Surface energy, density of states near the Fermi level and work function computed for films that contain aluminium

We calculated the surface energy, density of states near the Fermi level and work function of 12 films that contain aluminium with PBE, using GPAW. The results are listed below.

```
crystal           crystal structure    film  surface energy (J/m²)  DOS within 0.2 eV of the Fermi level (states/eV per atom)  work function (eV)
Al2Cu(110)                     Immm   6.8 Å                   0.71                                                      0.386                 4.1
SrAlCdSi2(11-20)               P3m1   8.6 Å                   0.73                                                      0.691                 4.0
MgAl2(010)                     Cmmm   6.3 Å                   0.82                                                      0.646                 3.9
Al6Co(001)                     C2/m  12.7 Å                   0.94                                                      0.443                 4.0
Y2AlGe2Sn(100)                 C2/m  15.6 Å                   1.05                                                      0.459                 3.0
BeAl2Ni3(010)                  Cmmm  18.0 Å                   1.42                                                      0.484                 4.6
ZrAl2(10-10)               P6_3/mmc   4.6 Å                   1.64                                                      0.860                 3.8
ZrAl3(100)                   I4/mmm   7.9 Å                   1.77                                                      0.684                 4.2
VAl(110)                     P4/mmm  15.1 Å                   1.80                                                      0.750                 4.3
AlCoCu(100)                    I4mm   4.3 Å                   2.13                                                      1.352                 4.2
AlCo(001)                     P2_13  11.5 Å                   2.14                                                      1.140                 4.5
Nb2AlC(11-20)              P6_3/mmc   6.2 Å                   2.58                                                      0.691                 3.5
```

Of all entries, AlCoCu(100) has the highest density of states near the Fermi level (1.352 states/eV per atom) and Al2Cu(110) the lowest density of states near the Fermi level (0.386 states/eV per atom). Compared pair by pair, the crystal whose surface energy is higher usually has the higher density of states near the Fermi level too. BeAl2Ni3(010) and SrAlCdSi2(11-20) run counter to this tendency. The surface energy of BeAl2Ni3(010) (1.42 J/m²) exceeds that of SrAlCdSi2(11-20) (0.73 J/m²), whereas the density of states near the Fermi level of BeAl2Ni3(010) (0.484 states/eV per atom) is lower than that of SrAlCdSi2(11-20) (0.691 states/eV per atom).